Maximum gap near the Fermi level and change in volume per atom of antimony-doped crystals

Maximum gap near the Fermi level and change in volume per atom were calculated for 10 antimony-doped crystals with r2SCAN in VASP 6.6.1 and are collected below.

| crystal | crystal structure | defect | max. gap near the Fermi level (eV) | change in volume (%) |
|---|---|---|---|---|
| HgCdTe2 | P-4m2 | Sb-doped, cell of 32 atoms | 0.23 | −0.371 |
| La4Se3O4 | Amm2 | Sb-doped, cell of 33 atoms | 0.30 | 1.145 |
| Sn3N4 | Fd-3m | Sb-doped, cell of 28 atoms | 0.41 | 1.208 |
| SiGe | P-6m2 | Sb-doped, cell of 36 atoms | 0.44 | 1.986 |
| K2SnAs2 | Ibam | Sb-doped, cell of 30 atoms | 0.56 | 0.513 |
| SnS | Pnma | Sb-doped, cell of 32 atoms | 0.76 | −1.143 |
| Mg2C3 | Pnnm | Sb-doped, cell of 30 atoms | 0.83 | 5.297 |
| Ge3N4 | P6_3/m | Sb-doped, cell of 28 atoms | 1.82 | 2.962 |
| SiGe3O8 | P2 | Sb-doped, cell of 24 atoms | 2.25 | 5.735 |
| Al2O3 | R-3c | Sb-doped, cell of 40 atoms | 3.71 | 4.281 |

Of all entries, Sb-doped Al2O3 has the largest maximum gap near the Fermi level and Sb-doped HgCdTe2 the smallest (3.71 eV and 0.23 eV). In most rows a larger change in volume per atom goes with a larger maximum gap near the Fermi level. Sb-doped La4Se3O4 and Sb-doped SnS go against the trend. Change in volume per atom: 1.145 % and −1.143 %. Maximum gap near the Fermi level: 0.30 eV and 0.76 eV, so the maximum gap near the Fermi level of Sb-doped La4Se3O4 is smaller.